This table covers 10 films that contain magnesium. For each crystal it gives mean nearest-neighbour distance and surface energy. The values come from PET-OMat-S calculations run in UPET 0.3.1.

| crystal | crystal structure | film | mean nearest-neighbour distance (Å) | surface energy (J/m²) |
|---|---|---|---|---|
| MgO(11-20) | wurtzite | 16.5 Å | 1.97 | 1.35 |
| MgGeN2(11-20) | R-3m | 4.4 Å | 2.01 | 2.13 |
| MgZn2N2(10-11) | P-3m1 | 7.7 Å | 2.09 | 0.92 |
| MgCd2O3(10-10) | P-3m1 | 8.4 Å | 2.14 | 1.64 |
| Mg5Se2S3(11-20) | R3m | 4.1 Å | 2.41 | 0.39 |
| MgGeAs2(010) | Pna2_1 | 8.4 Å | 2.47 | 0.46 |
| MgAl2Si2(11-20) | P-3m1 | 6.1 Å | 2.55 | 0.87 |
| Mg3Te2S(11-20) | P-3m1 | 4.0 Å | 2.57 | 0.27 |
| MgHgS2(110) | P4/mmm | 5.3 Å | 2.62 | 0.22 |
| MgZr2TiBi2(100) | Immm | 4.2 Å | 2.97 | 0.89 |

Sorting by mean nearest-neighbour distance gives a rough picture of the surface energy. Crystals with a larger mean nearest-neighbour distance mostly have a lower surface energy. MgZr2TiBi2(100) and Mg5Se2S3(11-20) are an example of an exception. Although the mean nearest-neighbour distance of MgZr2TiBi2(100) is larger, at 2.97 Å against 2.41 Å, its surface energy is higher, at 0.89 J/m² against 0.39 J/m².